**Table of computed mean nearest-neighbour distance, Debye temperature and longitudinal speed of sound for crystals of three elements**

This table collects the calculated mean nearest-neighbour distance, Debye temperature and longitudinal speed of sound of 15 crystals of three elements. UPET serves for all calculations, which use PET-OMAD-S+D3(BJ).

```
crystal           structure  mean nearest-neighbour distance (Å)  elastic Debye temperature (K)  longitudinal speed of sound (km/s)
AlIn2Sb3             C222_1                               2.6885                            210                                3.77
BaAg2S2               P-3m1                               2.6692                            206                                3.82
K2BaS2                P-3m1                               3.0365                            221                                3.98
Cu4BrCl3              P-43m                               2.2786                            168                                4.00
InPS4                   I-4                               2.1199                            275                                4.06
AlGa2Sb3             C222_1                               2.6181                            248                                4.13
Al2In3As5              Imm2                               2.4863                            264                                4.44
LaOF                 P4/nmm                               2.4768                            444                                5.89
Al4As3P               P-43m                               2.3923                            389                                6.02
NaTaO3               P4/mbm                               2.0709                            574                                6.45
TaNb3P4                  Cc                               2.4870                            485                                6.48
KTaO3      cubic perovskite                               2.1464                            595                                7.16
Al4GaP5                  Cm                               2.3441                            481                                7.20
ZrSi5C6                P31m                               1.8865                            837                                9.78
Sc3AlN4               Pm-3m                               2.1762                            955                               10.19
```

Of all entries, Sc3AlN4 shows the highest longitudinal speed of sound, at 10.19 km/s, while AlIn2Sb3 shows the lowest longitudinal speed of sound, at 3.77 km/s. The Debye temperature and the longitudinal speed of sound follow a common trend: where the Debye temperature is higher, the longitudinal speed of sound is usually higher too. The trend does not hold for AlIn2Sb3 and Cu4BrCl3. Although the Debye temperature of AlIn2Sb3 is higher (210 K against 168 K), its longitudinal speed of sound is lower (3.77 km/s against 4.00 km/s). We find a further counterexample in NaTaO3 and Al4GaP5. With 574 K, NaTaO3 has the higher Debye temperature, while Al4GaP5 reaches 481 K. The longitudinal speed of sound of NaTaO3, however, is lower, at 6.45 km/s compared with 7.20 km/s for Al4GaP5. For the 3 entries that contain sulfur, the average longitudinal speed of sound comes to 3.95 km/s, while the remaining entries average 6.29 km/s.